## Density of states near the Fermi level and volume per atom of crystals that contain aluminium

For 10 crystals that contain aluminium, density of states near the Fermi level and volume per atom as calculated with PBE using CP2K. The mean atomic mass is not calculated but taken from the formula.

| crystal | structure | mean atomic mass (u) | DOS within 0.2 eV of the Fermi level (states/eV per atom) | volume per atom (Å³) |
|---|---|---|---|---|
| AlGa3As2N2 | P3m1 | 51.75 | 0.1 | 17.38 |
| TiAl2 | Fddd | 33.94 | 1.2 | 16.66 |
| ZnAl6Pd | Pmmm | 41.71 | 0.3 | 15.81 |
| AlW3 | Immm | 144.63 | 0.7 | 15.71 |
| TiAlW2 | Heusler | 110.63 | 1.5 | 15.67 |
| TiAlMo2 | Heusler | 66.69 | 1.5 | 15.65 |
| ZnAlRe2Mo2 | Cm | 109.45 | 0.6 | 15.07 |
| Al3Pd3PtGe | R3 | 83.49 | 0.2 | 15.04 |
| Al3Ir | C2/m | 68.29 | 0.3 | 14.77 |
| Al3Cu2Ru | Fmm2 | 51.52 | 0.5 | 14.06 |

Volume per atom ranges from 14.06 Å³ for Al3Cu2Ru to 17.38 Å³ for AlGa3As2N2. Between volume per atom and mean atomic mass there is no clear trend in these data. The volume per atom of AlW3 (15.71 Å³) is close to that of TiAlMo2 (15.65 Å³), while their mean atomic mass differs clearly, 144.63 u against 66.69 u.